### Computed values of electron affinity and minimum direct gap for films with (101) faces that contain tellurium

Using HSEsol in VASP, the electron affinity and minimum direct gap were calculated for 6 films with (101) faces that contain tellurium, and these values make up the table below. The geometries were not relaxed as part of these calculations, but had been relaxed beforehand with PBEsol.

| crystal | crystal structure | film | electron affinity (eV) | minimum direct gap (eV) |
|---|---|---|---|---|
| InTe(101) | I4/mcm | 8.1 Å | 3.96 | 0.97 |
| BiSbTeO2(101) | – | 8 Å, Sb at the surface | 3.77 | 1.61 |
| RbIn3Au2Te6(101) | – | 8 Å, Au at the surface | 3.94 | 2.03 |
| RbK2In3Te6(101) | – | 8 Å, K at the surface | 3.22 | 2.20 |
| RbInTe2(101) | – | 8 Å, Rb at the surface | 3.08 | 2.23 |
| Cs2RbIn3Te6(101) | – | 8 Å, Cs at the surface | 2.93 | 2.25 |

- At 2.25 eV, the minimum direct gap of Cs2RbIn3Te6(101) is the largest in the table, whereas InTe(101) has the smallest minimum direct gap, with 0.97 eV.
- There is a tendency in the table for a larger electron affinity to go together with a smaller minimum direct gap, even if not every crystal fits it.
- When RbIn3Au2Te6(101) and BiSbTeO2(101) are compared, the tendency is reversed: RbIn3Au2Te6(101) has the larger electron affinity, 3.94 eV against 3.77 eV, yet its minimum direct gap is larger, 2.03 eV against 1.61 eV.
- The crystals InTe(101) and RbIn3Au2Te6(101) show that a similar electron affinity does not mean a similar minimum direct gap, since their electron affinity values are 3.96 eV and 3.94 eV but their minimum direct gap values are 0.97 eV and 2.03 eV.